Calculated minimum direct gap, width of the top valence band and density of crystals that contain boron

For 7 crystals that contain boron, we calculated the minimum direct gap, width of the top valence band and density with PBE in the unnamed plane-wave code, and the results are collected in the table below. Mean atomic masses were taken from the formulas and are not results of the calculations.

```json
[
  {"crystal": "BiB", "structure": "zinc blende", "minimum direct gap (eV)": 0.14, "mean atomic mass (u)": 109.89, "top valence band width (eV)": 4.0, "density (g/cm³)": 8.66},
  {"crystal": "BAs", "structure": "zinc blende", "minimum direct gap (eV)": 3.25, "mean atomic mass (u)": 42.87, "top valence band width (eV)": 5.1, "density (g/cm³)": 5.12},
  {"crystal": "BAs", "structure": "P4_2/mnm", "minimum direct gap (eV)": 1.18, "mean atomic mass (u)": 42.87, "top valence band width (eV)": 3.4, "density (g/cm³)": 4.85},
  {"crystal": "BP", "structure": "P4_2/mnm", "minimum direct gap (eV)": 1.35, "mean atomic mass (u)": 20.89, "top valence band width (eV)": 3.6, "density (g/cm³)": 2.79},
  {"crystal": "BP", "structure": "zinc blende", "minimum direct gap (eV)": 3.39, "mean atomic mass (u)": 20.89, "top valence band width (eV)": 5.4, "density (g/cm³)": 2.95},
  {"crystal": "BN", "structure": "zinc blende", "minimum direct gap (eV)": 8.79, "mean atomic mass (u)": 12.41, "top valence band width (eV)": 6.5, "density (g/cm³)": 3.46},
  {"crystal": "BN", "structure": "wurtzite", "minimum direct gap (eV)": 8.23, "mean atomic mass (u)": 12.41, "top valence band width (eV)": 5.4, "density (g/cm³)": 3.45}
]
```

Among the crystals listed, the largest minimum direct gap is found for BN (zinc blende), at 8.79 eV, while BiB has the smallest, at 0.14 eV. Across the table, minimum direct gap and mean atomic mass broadly move in opposite directions. One departure from this trend involves BAs (zinc blende) and BP (P4_2/mnm): although the minimum direct gap of BAs (zinc blende) is larger (3.25 eV versus 1.35 eV), its mean atomic mass, 42.87 u, is higher than that of BP (P4_2/mnm), 20.89 u. Down the group, the minimum direct gap decreases monotonically (BN (zinc blende) 8.79 eV, BP (zinc blende) 3.39 eV, BAs (zinc blende) 3.25 eV).